Distance to the site's neighbours and change in volume per atom in point defects in crystals that contain cadmium, calculated values

The table lists 10 point defects in crystals that contain cadmium. For each crystal it gives the distance to the site's neighbours and change in volume per atom. All values were calculated with PBEsol in the unnamed plane-wave code.

| crystal | crystal structure | defect | mean distance to neighbours (Å) | change in volume (%) |
|---|---|---|---|---|
| BeCdHgSe3 | P3m1 | Al-doped, cell of 24 atoms | 2.53 | 3.6 |
| CdCu2GeS4 | Pmn2_1 | Bi-doped, cell of 32 atoms | 2.62 | 3.2 |
| Cd2SeS | P4/mmm | I-doped, cell of 32 atoms | 3.00 | 3.0 |
| Cd3Se2S | Cm | 8.33% Br | 2.86 | 1.7 |
| BaSrCd4P4 | C2/m | Se-doped, cell of 30 atoms | 2.85 | 1.5 |
| Al4CdP4Se | R3m | Sb-doped, cell of 40 atoms | 2.68 | 0.8 |
| CdP2 | Pna2_1 | In-doped, cell of 24 atoms | 2.59 | 0.8 |
| Mg2ZnCdSe4 | I-42m | As-doped, cell of 32 atoms | 2.55 | 0.1 |
| InCdAgSe3 | Cm | Au-doped, cell of 36 atoms | 2.59 | -0.9 |
| CdPbTeS | R3m | 14.3% As | 2.88 | -1.9 |

Knowing the change in volume per atom does not help to predict the distance to the site's neighbours for these crystals. Among the crystals here, 4 contain sulfur. For these, the distance to the site's neighbours averages 2.84 Å. For all others it averages 2.63 Å.